# Mean nearest-neighbour distance and electron affinity in films that contain sulfur

We calculated the mean nearest-neighbour distance and electron affinity of 12 films that contain sulfur. The method was PBEsol. The program was VASP 6.6.1. The results are collected in the table below.

| crystal | crystal structure | film | mean nearest-neighbour distance (Å) | electron affinity (eV) |
|---|---|---|---|---|
| CdHgS2(11-20) | R3m | 8.3 Å | 2.474 | 4.64 |
| Rb3Tl2AuS3(100) | – | 10 Å, Tl at the surface | 2.834 | 4.45 |
| PbS(110) | rock salt | 18.8 Å | 2.842 | 4.22 |
| Cd5Te2SeS2(11-20) | R3m | 8.7 Å | 2.564 | 4.18 |
| CdS(110) | zinc blende | 6.2 Å | 2.474 | 4.12 |
| MgCdSeS(11-20) | P3m1 | 12.5 Å | 2.479 | 4.07 |
| Zn4TeS3(11-20) | P3m1 | 9.8 Å | 2.320 | 3.60 |
| HgPbTeS(11-20) | R3m | 4.8 Å | 2.645 | 3.49 |
| MgZnS2(11-20) | R3m | 3.9 Å | 2.264 | 3.25 |
| KGdS2(11-20) | R-3m | 6.1 Å | 2.770 | 3.02 |
| BaSn2PbS4(010) | C2/m | 4.2 Å | 2.643 | 2.45 |
| Sr2SO(11-20) | R-3m | 7.8 Å | 2.481 | 1.89 |

Next, compare the mean nearest-neighbour distance with the electron affinity. In this table, the two show no clear relation. Let us compare averages. The 4 crystals that contain cadmium have a mean electron affinity of 4.25 eV. The rest have a mean electron affinity of 3.30 eV.